This page collects the calculated elastic constant C13, minimum optical phonon frequency, shear modulus and Debye temperature of 8 crystals of space group R-3m, obtained with PET-OMat-S in UPET.

| crystal | C13 (GPa) | min. optical phonon at Γ (cm⁻¹) | shear modulus (GPa) | elastic Debye temperature (K) |
|---|---|---|---|---|
| NbMoSi2 | 132.38 | 59.6 | 39.7 | 334.0 |
| Mg3ZnSe4 | 33.22 | 37.3 | 30.2 | 310.8 |
| NiPdGe4 | 74.77 | 53.1 | 25.1 | 241.0 |
| EuPbTe2 | 28.98 | 45.9 | 19.3 | 165.7 |
| HfNbSi2 | 114.16 | 129.6 | 39.5 | 292.9 |
| ZnPdO2 | 97.52 | 145.7 | 50.5 | 390.4 |
| Zr2PN | 117.50 | 147.6 | 103.7 | 545.7 |
| K4SnP2 | 7.13 | -143.9 | 7.4 | 184.4 |

At 545.7 K, the Debye temperature of Zr2PN is the highest in the table. At 165.7 K, that of EuPbTe2 is the lowest. On the whole, the shear modulus is higher where the Debye temperature is higher. Mg3ZnSe4 goes against this: its Debye temperature is higher than that of HfNbSi2 (310.8 K against 292.9 K), yet its shear modulus is lower (30.2 GPa against 39.5 GPa). In this table a negative frequency denotes an imaginary mode. Its presence means the structure is unstable as given.